The values below are calculated with r2SCAN in GPAW 26.7.0 and cover the effective hole mass, band gap, density and volume per atom of 15 crystals that contain selenium.

```json
[
  {"crystal": "Ga2In2Te3Se", "structure": "Fmm2", "hole mass (mₑ)": 0.3, "band gap (eV)": 0.44, "density (g/cm³)": 5.8, "volume per atom (Å³)": 29.836},
  {"crystal": "NaAgSe", "structure": "P4/mmm", "hole mass (mₑ)": 0.4, "band gap (eV)": 0.40, "density (g/cm³)": 4.9, "volume per atom (Å³)": 23.628},
  {"crystal": "NaAgSe", "structure": "P4/nmm", "hole mass (mₑ)": 0.4, "band gap (eV)": 0.73, "density (g/cm³)": 5.0, "volume per atom (Å³)": 23.442},
  {"crystal": "Tl3AsSe3", "structure": "R3m", "hole mass (mₑ)": 0.4, "band gap (eV)": 0.96, "density (g/cm³)": 7.3, "volume per atom (Å³)": 29.908},
  {"crystal": "Al4SeC2S", "structure": "I-4", "hole mass (mₑ)": 0.5, "band gap (eV)": 1.89, "density (g/cm³)": 3.2, "volume per atom (Å³)": 15.876},
  {"crystal": "LiGaSe2", "structure": "I-42d", "hole mass (mₑ)": 0.5, "band gap (eV)": 2.70, "density (g/cm³)": 4.2, "volume per atom (Å³)": 23.433},
  {"crystal": "NaAlSe2", "structure": "I-42d", "hole mass (mₑ)": 0.6, "band gap (eV)": 3.34, "density (g/cm³)": 3.3, "volume per atom (Å³)": 26.181},
  {"crystal": "Li2HgSiTeSe3", "structure": "Cc", "hole mass (mₑ)": 0.7, "band gap (eV)": 1.35, "density (g/cm³)": 4.8, "volume per atom (Å³)": 26.105},
  {"crystal": "TiSnSe4", "structure": "I-4", "hole mass (mₑ)": 0.7, "band gap (eV)": 0.83, "density (g/cm³)": 4.4, "volume per atom (Å³)": 30.153},
  {"crystal": "Na6ZnSe2S2", "structure": "Cmc2_1", "hole mass (mₑ)": 0.7, "band gap (eV)": 2.42, "density (g/cm³)": 2.8, "volume per atom (Å³)": 22.751},
  {"crystal": "Li4Se3S", "structure": "P3m1", "hole mass (mₑ)": 0.8, "band gap (eV)": 0.63, "density (g/cm³)": 3.3, "volume per atom (Å³)": 18.819},
  {"crystal": "LuVSe4", "structure": "I4_1/amd", "hole mass (mₑ)": 0.9, "band gap (eV)": 0.49, "density (g/cm³)": 5.6, "volume per atom (Å³)": 26.765},
  {"crystal": "CaBeSeS", "structure": "P3m1", "hole mass (mₑ)": 1.2, "band gap (eV)": 2.19, "density (g/cm³)": 2.8, "volume per atom (Å³)": 23.374},
  {"crystal": "Na3BSe3", "structure": "C2/c", "hole mass (mₑ)": 1.5, "band gap (eV)": 2.45, "density (g/cm³)": 3.2, "volume per atom (Å³)": 23.380},
  {"crystal": "Li2Se", "structure": "Pn-3m", "hole mass (mₑ)": 3.1, "band gap (eV)": 3.02, "density (g/cm³)": 1.8, "volume per atom (Å³)": 27.919}
]
```

Of all crystals listed, Tl3AsSe3 shows the highest density, at 7.3 g/cm³, while Li2Se shows the lowest, at 1.8 g/cm³. The density mostly decreases as the band gap increases: a larger band gap usually comes with a lower density. Tl3AsSe3 departs from this trend: its band gap is larger than that of NaAgSe (P4/mmm) (0.96 eV against 0.40 eV), yet its density is higher (7.3 g/cm³ against 4.9 g/cm³). Averaged over the 4 crystals that contain sulfur, the density is 3.0 g/cm³, compared with 4.6 g/cm³ for the rest. Calculations of this kind do not show whether all of these crystals can be made, and some of them exist only on paper.